### Computed elastic constant C44 and elastic constant C13 of crystals that contain tantalum

For 18 crystals that contain tantalum, elastic constant C44 and elastic constant C13 were calculated with MACE-MPA-0+D3(BJ) in MACE and are given in the table. The mean atomic mass was derived from the formula alone.

```
crystal              mean atomic mass (u)  C44 (GPa)  C13 (GPa)
Li2TaAsO6 (R3)                         37       28.7       17.3
Li2TaSbO6 (R3)                         41       20.8       20.4
Ta2W2O11 (R-3m)                        60        0.0       25.6
NaLiTaNbSe6 (R3)                       78        0.7       33.5
Ba6Na2TaBiO12 (R-3)                    66       39.1       47.9
Ba2YTaO6 (P4/mmm)                      64       69.3       70.7
Ca2TaGaN4 (P4mm)                       48       38.1       72.6
LaTaPb2O6 (R-3)                        83       41.5       81.2
LaMg2TaO6 (R-3)                        46       70.8       85.1
Li2TaNbO6 (R-3)                        38      106.7       98.9
ScTaO4 (I-4m2)                         48       38.4      120.9
TaAg3Sb2O9 (P-3m1)                     59      100.0      122.2
Li2TaAsO6 (R-3)                        37      134.2      124.2
LaTaSi2O8 (I-4m2)                      42       60.7      127.0
Li2TaPO6 (R-3)                         32      149.3      132.8
TaNbTl2O6 (P4/mmm)                     78       77.4      134.1
TaNbAg2O6 (R-3)                        59       63.6      136.3
LaTaSiGeO8 (I-4m2)                     46       78.7      138.0
```

In elastic constant C44, the table spanned 0.0 GPa (Ta2W2O11) to 149.3 GPa (Li2TaPO6). A tendency showed between elastic constant C13 and elastic constant C44: the two mostly rose together. Against this tendency, TaNbAg2O6 had a higher elastic constant C13 than Li2TaNbO6 (136.3 GPa and 98.9 GPa) but a lower elastic constant C44 (63.6 GPa and 106.7 GPa).